## Table of mean nearest-neighbour distance and density for crystals that contain tantalum

None of the values in this table are measured. The mean nearest-neighbour distance and density of these 16 crystals that contain tantalum come from r2SCAN calculations carried out in the unnamed plane-wave code. The mean atomic mass in the table is not a calculated result. It follows directly from the chemical formula. These results do not tell us whether each crystal can be made. Some of them exist only as calculations.

| crystal | structure | mean atomic mass (u) | mean nearest-neighbour distance (Å) | density (g/cm³) |
|---|---|---|---|---|
| TaSi7C8 | R3m | 29.6 | 1.9029 | 4.53 |
| KNaTa2O6 | P4/mmm | 52.0 | 2.1410 | 6.92 |
| TaW2MoCN3 | P3m1 | 87.3 | 2.1644 | 14.02 |
| TaW2Mo2C5 | P3m1 | 80.1 | 2.1942 | 12.56 |
| ScTaN2 | P6_3/mmc | 63.5 | 2.2038 | 9.83 |
| TaMoC2 | P-6m2 | 75.2 | 2.2122 | 11.47 |
| Ta2S5 | C2/m | 74.6 | 2.2912 | 4.13 |
| TaNbRuC | P-6m2 | 96.7 | 2.3223 | 11.66 |
| TaS2 | Pa-3 | 81.7 | 2.4826 | 7.31 |
| TaMn2 | P6_3/mmc | 96.9 | 2.4826 | 12.55 |
| TaAlCo2 | Heusler | 81.4 | 2.5639 | 10.42 |
| Ta6Al7 | R-3m | 98.0 | 2.6323 | 10.14 |
| Ta3Nb3Co4Cu2 | I4/mmm | 98.7 | 2.6563 | 11.56 |
| ZrTaNbRu3 | P4mm | 111.4 | 2.7190 | 11.33 |
| TaW | P2/m | 182.4 | 2.7502 | 18.02 |
| Ta2NbWMo2 | Cmm2 | 138.4 | 2.7577 | 13.75 |

Of all the crystals listed, Ta2NbWMo2 has the largest mean nearest-neighbour distance (2.7577 Å) and TaSi7C8 the smallest (1.9029 Å). A higher mean atomic mass usually goes with a larger mean nearest-neighbour distance in this table. This is a tendency, and it has exceptions. TaW2MoCN3 and Ta2S5 run against this: TaW2MoCN3 has the higher mean atomic mass (87.3 u against 74.6 u), yet its mean nearest-neighbour distance is smaller (2.1644 Å against 2.2912 Å). Look also at TaNbRuC and TaAlCo2. The mean atomic mass is higher for TaNbRuC, with 96.7 u against 81.4 u for TaAlCo2. The mean nearest-neighbour distance of TaNbRuC, however, is smaller: 2.3223 Å for TaNbRuC against 2.5639 Å for TaAlCo2.